Crystals of space group I4/mmm that contain sulfur, calculated formation energy, mean nearest-neighbour distance and minimum direct gap

Below are calculated values of the formation energy, mean nearest-neighbour distance and minimum direct gap for 12 crystals of space group I4/mmm that contain sulfur. The method throughout was PBEsol, run in VASP.

| crystal | formation energy (eV/atom) | mean nearest-neighbour distance (Å) | minimum direct gap (eV) |
|---|---|---|---|
| Pb5Te4S | −0.376 | 3.1006 | 0.3 |
| Pb5Te3S2 | −0.394 | 2.9978 | 0.3 |
| Pb3Se2S | −0.536 | 2.9855 | 0.1 |
| Pb3SeS2 | −0.540 | 2.9464 | 0.1 |
| Na2HgS2 | −0.751 | 2.5374 | 1.8 |
| Zr2Pb3S7 | −0.866 | 2.5995 | 1.0 |
| BaAg2S2 | −0.902 | 2.7643 | 1.0 |
| Mg3SeS2 | −1.401 | 2.5787 | 2.8 |
| Ba3La2S6 | −1.965 | 2.7929 | 2.2 |
| Ba3Sc2S6 | −2.058 | 2.6253 | 1.0 |
| Ba3SO2 | −2.252 | 2.7232 | 1.7 |
| Ca5S4O | −2.273 | 2.6185 | 2.1 |

Mean nearest-neighbour distance runs from 2.5374 Å for Na2HgS2 up to 3.1006 Å for Pb5Te4S. Where the mean nearest-neighbour distance is larger, the minimum direct gap is mostly smaller, though not in every case. Ba3La2S6 goes against this: its mean nearest-neighbour distance is larger than that of Zr2Pb3S7 (2.7929 Å against 2.5995 Å), yet its minimum direct gap is larger (2.2 eV against 1.0 eV). Nearly matching mean nearest-neighbour distance values, 2.5995 Å for Zr2Pb3S7 and 2.6185 Å for Ca5S4O, sit alongside a clear difference in minimum direct gap, 1.0 eV against 2.1 eV.